Computed defect formation energy, outward shift of the neighbours and maximum shift of a host atom in silicon vacancies in crystals that contain germanium

Each of the 14 silicon vacancies in crystals that contain germanium below was calculated with PET-OMat-S in UPET, and the table gives the resulting defect formation energy, outward shift of the neighbours and maximum shift of a host atom.

| crystal | crystal structure | defect | defect formation energy (eV) | mean outward shift of neighbours (Å) | max. shift of a host atom (Å) |
|---|---|---|---|---|---|
| Ta2W2Si7Ge | Imm2 | Si vacancy (site 4 of 7), cell of 23 atoms | 2.6 | 0.004 | 0.080 |
| Ti8Si7Ge | C2/m | Si vacancy (site 1 of 5), cell of 31 atoms | 1.9 | -0.008 | 0.136 |
| Co2SiGe | P2_1 | Si vacancy (next to 7 Co, 5 Ge and 1 Si), cell of 31 atoms | 1.8 | -0.009 | 0.162 |
| W3Si4Ge2 | I4/mmm | Si vacancy (next to 4 Ge, 1 Si and 5 W), cell of 35 atoms | 1.4 | -0.031 | 0.211 |
| TiCoSi2Ge2 | R3m | Si vacancy (10-fold site), cell of 23 atoms | 1.7 | -0.041 | 0.494 |
| Si5Ge3 | R3m | Si vacancy (site 5 of 5), cell of 31 atoms | 3.2 | -0.086 | 0.452 |
| Si3Ge5 | R3m | Si vacancy (site 2 of 3), cell of 31 atoms | 2.4 | -0.127 | 0.368 |
| Si7Ge3 | C2 | Si vacancy (site 3 of 4), cell of 29 atoms | 3.2 | -0.217 | 0.273 |
| SiGe5 | P-3m1 | Si vacancy, cell of 35 atoms | 2.5 | -0.229 | 0.494 |
| Si4Ge3C | R3m | Si vacancy (site 1 of 4), cell of 31 atoms | 1.8 | -0.251 | 0.345 |
| SiGe | Cm | Si vacancy (site 5 of 5), cell of 29 atoms | 3.1 | -0.285 | 0.574 |
| Si14GePb | P-42m | Si vacancy (site 3 of 5), cell of 31 atoms | 2.7 | -0.314 | 0.545 |
| Si6Ge3Sn | R3m | Si vacancy (site 5 of 6), cell of 29 atoms | 2.1 | -0.547 | 2.088 |
| Si7Ge5 | P3m1 | Si vacancy (site 6 of 7), cell of 35 atoms | 2.2 | -0.562 | 2.186 |

The maximum shift of a host atom is largest for the Si vacancy in Si7Ge5 (2.186 Å) and smallest for the Si vacancy in Ta2W2Si7Ge (0.080 Å). Sorting by outward shift of the neighbours roughly sorts by maximum shift of a host atom as well, but in the opposite direction.

The Si vacancy in TiCoSi2Ge2 and the Si vacancy in Si4Ge3C go the other way. Although the outward shift of the neighbours of the Si vacancy in TiCoSi2Ge2 is larger (-0.041 Å versus -0.251 Å), its maximum shift of a host atom of 0.494 Å is larger than the 0.345 Å found for the Si vacancy in Si4Ge3C. The same holds for the Si vacancy in Si5Ge3 against the Si vacancy in Si7Ge3. With -0.086 Å, the outward shift of the neighbours of the Si vacancy in Si5Ge3 is larger than that of the Si vacancy in Si7Ge3 (-0.217 Å), and still the maximum shift of a host atom of the Si vacancy in Si5Ge3, 0.452 Å, is larger than that of the Si vacancy in Si7Ge3, 0.273 Å.

Each defect is neutral, and its energy assumes that atoms are exchanged with the pure elements.